Here we gather the calculated lattice parameter a and density of 16 crystals of space group Pm-3m that contain oxygen. Every value was obtained with SevenNet-0 using SevenNet.

```
crystal,a (Å),density (g/cm³)
Eu3InO,5.0537,7.55
Sr3CdO4,5.1036,5.49
Ba3SnO,5.5243,5.38
Ba3InO,5.5439,5.29
Ca3PbO,4.8825,4.90
Ba3SiO,5.4610,4.65
Sr3MgO4,5.0460,4.54
Mg3SnO4,4.5823,4.41
Mg3ZnO4,4.2782,4.29
Mg3NiO4,4.2454,4.25
Ca3ZnO4,4.7198,3.94
Ca3SnO,4.8423,3.73
Ca3InO,4.8681,3.61
Ca3GeO,4.7392,3.26
Li3ClO,3.9032,2.02
Li3OF,3.6723,1.87
```

Of all the crystals in the table, Eu3InO has the highest density, at 7.55 g/cm³, whereas Li3OF has the lowest density, at 1.87 g/cm³. The table suggests that the density follows the lattice parameter a in the same direction, so that a larger lattice parameter a generally goes along with a higher density. Compare Ca3InO with Mg3SnO4: Ca3InO has the larger lattice parameter a, 4.8681 Å against 4.5823 Å, while its density of 3.61 g/cm³ is lower than the 4.41 g/cm³ of Mg3SnO4. Ca3GeO and Mg3NiO4 also do not follow the pattern, since Ca3GeO has the larger lattice parameter a of the two, 4.7392 Å to 4.2454 Å, while its density of 3.26 g/cm³ is lower than the 4.25 g/cm³ of Mg3NiO4.